Lattice parameter a, density and formation energy computed for crystals with the zinc-blende structure

Listed below are 10 crystals with the zinc-blende structure together with their lattice parameter a, density and formation energy. All values were obtained from r2SCAN calculations performed in GPAW.

```
crystal  a (Å)  density (g/cm³)  formation energy (eV/atom)
BeS      4.879             2.35                       -1.24
RuSi     5.285             5.81                        0.25
GaSb     6.122             5.54                       -0.25
AgCl     5.989             4.43                       -0.58
TaSn     6.285             8.02                        1.55
BiTe     7.175             6.05                        0.25
YTe      6.843             4.49                       -1.11
CuSe     5.448             5.85                       -0.19
ZnS      5.379             4.16                       -1.01
NiAs     5.242             6.16                        0.04
```

Values of the formation energy lie between -1.24 eV/atom, for BeS, and 1.55 eV/atom, for TaSn. A higher formation energy goes, for most of the crystals, with a higher density. One case that departs from this is RuSi, whose formation energy of 0.25 eV/atom exceeds the 0.04 eV/atom of NiAs, while its density of 5.81 g/cm³ is lower than the 6.16 g/cm³ of NiAs.